# Results for crystals that contain phosphorus: Fermi velocity and density of states near the Fermi level

This page gives calculated Fermi velocity and density of states near the Fermi level for 14 crystals that contain phosphorus. The calculations were done in GPAW at the LDA level. The crystal structures had been relaxed with PBEsol before these calculations. The mean atomic mass in the table comes straight from the formula, not from the calculations.

| crystal | structure | mean Fermi velocity (×10⁵ m/s) | mean atomic mass (u) | DOS within 0.2 eV of the Fermi level (states/eV per atom) |
|---|---|---|---|---|
| KTiPBr | R3m | 0.968 | 49 | 0.597 |
| Co2PBr | P-6m2 | 1.904 | 57 | 0.538 |
| Ga2AsP | R-3m | 8.389 | 61 | 0.465 |
| MoP | rock salt | 3.838 | 63 | 1.204 |
| MoP | NiAs type | 5.962 | 63 | 0.433 |
| MoP | WC type | 6.212 | 63 | 0.391 |
| Cd2PF | R-3m | 4.793 | 69 | 0.207 |
| SnP | I4mm | 13.504 | 75 | 0.252 |
| In2AsP | R-3m | 7.380 | 84 | 0.532 |
| GaInSbP | P3m1 | 3.609 | 84 | 0.173 |
| GaInSbP | R3m | 3.876 | 84 | 0.154 |
| TaNbAsP | Imm2 | 3.354 | 95 | 0.154 |
| WP | WC type | 6.867 | 107 | 0.379 |
| In2BiP | P3m1 | 3.350 | 117 | 0.151 |

Of all crystals in the table, MoP (rock salt) has the highest density of states near the Fermi level (1.204 states/eV per atom) and In2BiP the lowest density of states near the Fermi level (0.151 states/eV per atom). On the whole, the density of states near the Fermi level and the mean atomic mass move in opposite directions: a higher density of states near the Fermi level tends to come with a lower mean atomic mass. In2AsP and MoP (WC type) do not follow this. The density of states near the Fermi level of In2AsP is higher (0.532 states/eV per atom versus 0.391 states/eV per atom), but its mean atomic mass of 84 u is higher than the 63 u of MoP (WC type). Crystals that contain molybdenum (3 of them) have a mean density of states near the Fermi level of 0.676 states/eV per atom, compared with 0.327 states/eV per atom for the others. GaInSbP (R3m) and In2BiP are a good example that a similar density of states near the Fermi level does not mean a similar mean atomic mass: 0.154 states/eV per atom and 0.151 states/eV per atom, but 84 u and 117 u.

These results don't settle whether each crystal can be made. Some of them have only ever existed on paper.